The following table summarizes the effective electron mass and formation energy of 14 crystals that contain indium, as calculated with Quantum ESPRESSO at the PBE level. The mean atomic mass was obtained from the formula and not from the calculations.

| crystal | structure | electron mass (mₑ) | formation energy (eV/atom) | mean atomic mass (u) |
|---|---|---|---|---|
| K4LiInF8 | C2/m | 0.859 | −2.7272 | 31 |
| ScInSi2O7 | C2 | 0.536 | −2.7012 | 30 |
| MgSc3HfIn3O12 | C2 | 0.497 | −2.5412 | 44 |
| LuAlGaInO6 | Cm | 0.296 | −2.3863 | 48 |
| MgZnIn4O8 | F-43m | 0.207 | −1.6905 | 48 |
| Sc4Al2InN7 | R3m | 0.482 | −1.3113 | 32 |
| YSc2InN4 | I4/mmm | 0.333 | −1.2397 | 44 |
| Y2ScInN4 | Pmmm | 0.198 | −1.2148 | 49 |
| Sc2In3N5 | R-3m | 0.171 | −0.5600 | 50 |
| Al2InAs2P | Imm2 | 0.093 | −0.4303 | 58 |
| Ga3In2As2P3 | Cm | 0.036 | −0.3150 | 68 |
| AlIn2BN4 | I-42m | 0.137 | −0.2813 | 40 |
| Ga3InN4 | P3m1 | 0.096 | −0.2690 | 48 |
| GaIn3P4 | P-43m | 0.050 | −0.2661 | 67 |

The lowest formation energy is obtained for K4LiInF8, with −2.7272 eV/atom, and the highest for GaIn3P4, with −0.2661 eV/atom. A higher formation energy is generally accompanied by a smaller effective electron mass, although the trend is not strict.

Contrary to this tendency, Sc4Al2InN7 has a higher formation energy than LuAlGaInO6 (−1.3113 eV/atom against −2.3863 eV/atom), while its effective electron mass is larger (0.482 mₑ against 0.296 mₑ). An additional counterexample is provided by YSc2InN4 relative to MgZnIn4O8. The higher formation energy is found for YSc2InN4 (−1.2397 eV/atom, as opposed to −1.6905 eV/atom), while the effective electron mass of YSc2InN4, at 0.333 mₑ, is larger than that of MgZnIn4O8 at 0.207 mₑ. A mean formation energy of −2.3298 eV/atom is obtained for the 4 crystals that contain oxygen, and one of −0.8615 eV/atom for the remaining crystals.